The table below lists Fermi velocities for 13 crystals that contain gold, calculated with PBEsol in Quantum ESPRESSO 7.5. Mean atomic mass comes directly from the chemical formula, not from the calculations.

```
crystal   structure  mean atomic mass (u)  mean Fermi velocity (×10⁵ m/s)
TiAu        WC type                122.42                             2.3
TiAu      CsCl type                122.42                             2.8
AlAuN2          R3m                 62.99                             2.9
InAuTe2        P3m1                141.75                             3.3
CuAuO2         R-3m                 73.13                             3.3
Ni2AuBi       F-43m                130.83                             3.6
Au3Pd          Pmm2                174.33                             8.8
InAu3         P-3m1                176.43                             9.5
MgAu3    Cu3Au type                153.80                            10.3
CdAu        WC type                154.69                            11.3
AuHg      NiAs type                198.78                            11.6
Ag2Au        I4/mmm                137.57                            12.3
InAu           R-3m                155.89                            12.5
```

The table shows a tendency for Fermi velocity to be higher where mean atomic mass is higher. Compare Au3Pd and Ag2Au: Au3Pd has the higher mean atomic mass (174.33 u, 137.57 u), yet its Fermi velocity of 8.8 ×10⁵ m/s is lower than that of Ag2Au, 12.3 ×10⁵ m/s. The highest Fermi velocity in the table belongs to InAu at 12.5 ×10⁵ m/s, the lowest to TiAu (WC type) at 2.3 ×10⁵ m/s.